We calculated the maximum atomic spin moments of 15 crystals that contain oxygen with PBEsol, using Quantum ESPRESSO 7.5, and list them in the following table. Lattice parameters and atomic positions were fixed at the values from a PBE relaxation. The mean atomic mass is taken from the formulas. It is not an output of the calculations.

```
crystal    structure  max. spin moment of an atom (μB)  mean atomic mass (u)
CdCu2SiO4      P-3m1                             0.000                 41.45
MgCr4FeO8       Imm2                             3.132                 29.72
MgV2O4        spinel                             1.484                 27.17
Sr2FeO3F      P4/nmm                             3.287                 42.58
Ba2ZrFeO6      Fm-3m                             1.630                 51.77
MgV2O4          Imma                             1.544                 27.17
Zn5CuO6        P-4m2                             0.547                 40.54
Na2CuO2         Immm                             0.406                 28.30
LiNiO2         Fd-3m                             0.745                 24.41
ZnCu2SiO4      P-3m1                             0.002                 35.57
LaIrPb2O6        R-3                             0.588                 84.15
Li4IrRuO6         C2                             1.288                 34.75
MnCuO2        P4/mmm                             3.704                 37.62
Co2ReWO8          P2                             2.347                 51.33
Sr2ZrRuO6       C2/m                             1.084                 46.35
```

Values of maximum atomic spin moment range from 0.000 μB for CdCu2SiO4 to 3.704 μB for MnCuO2. The table shows no clear relation between mean atomic mass and maximum atomic spin moment.